The following table contains calculated density of states near the Fermi level and work function for 7 films that contain germanium. All calculations used PBEsol and were run in GPAW 26.7.0 with local orbitals. The structures employed here were taken from earlier relaxations performed with r2SCAN.

| crystal | crystal structure | film | DOS within 0.2 eV of the Fermi level (states/eV per atom) | work function (eV) |
|---|---|---|---|---|
| TiPtGe2(010) | Pmc2_1 | 6.4 Å | 0.647 | 4.89 |
| WMoSi3Ge(010) | Amm2 | 6.8 Å | 0.743 | 4.38 |
| WGe2(100) | I4/mmm | 8.3 Å | 0.517 | 4.80 |
| MoSiGe(010) | Fdd2 | 8.8 Å | 0.575 | 4.46 |
| Si2GeSnC2(11-20) | P3m1 | 5.2 Å | 0.309 | 4.67 |
| W2MoSi4Ge2(010) | C2/m | 9.1 Å | 0.494 | 4.49 |
| TiGe2(010) | Fddd | 4.3 Å | 0.726 | 4.73 |

The data do not reveal any clear connection between the work function and the density of states near the Fermi level. The work function ranges from 4.38 eV for WMoSi3Ge(010) to 4.89 eV for TiPtGe2(010).